Calculations with PBEsol in VASP 6.6.1 gave the formation energy and mean nearest-neighbour distance of 15 crystals that contain tellurium, which the table reports.

| crystal | structure | formation energy (eV/atom) | mean nearest-neighbour distance (Å) |
|---|---|---|---|
| LaYTe2O2 | Aea2 | -2.38 | 2.492 |
| MoTe2O9 | P4/mmm | -1.17 | 1.894 |
| CaTe3 | P4/mmm | -0.76 | 3.137 |
| LaCuTe2 | R-3m | -0.75 | 2.968 |
| Zr2InBiTe2 | P-4m2 | -0.63 | 2.997 |
| In8Te3SeS4 | Cmm2 | -0.34 | 2.763 |
| NiPb2TeSe2 | P3m1 | -0.28 | 2.749 |
| ZnCdHg2Te4 | I-42m | -0.26 | 2.706 |
| Al2CuAgTe4 | Aem2 | -0.25 | 2.582 |
| BeHg2Te2S | Imm2 | -0.20 | 2.522 |
| Co5CuTe8 | F-43m | -0.20 | 2.459 |
| Ge3TeSeS | I4mm | -0.16 | 2.600 |
| Sb4Te2Se | R-3m | -0.13 | 2.969 |
| CdTe4S | Pmn2_1 | 0.08 | 2.699 |
| CrFeTe2 | Pmmn | 0.08 | 2.663 |

The table shows no clear relation between the mean nearest-neighbour distance and the formation energy. A similar mean nearest-neighbour distance does not imply a similar formation energy: LaYTe2O2 has 2.492 Å and -2.38 eV/atom, Co5CuTe8 has 2.459 Å and -0.20 eV/atom.

These results do not establish that all listed crystals can be made, and some of them are known only on paper.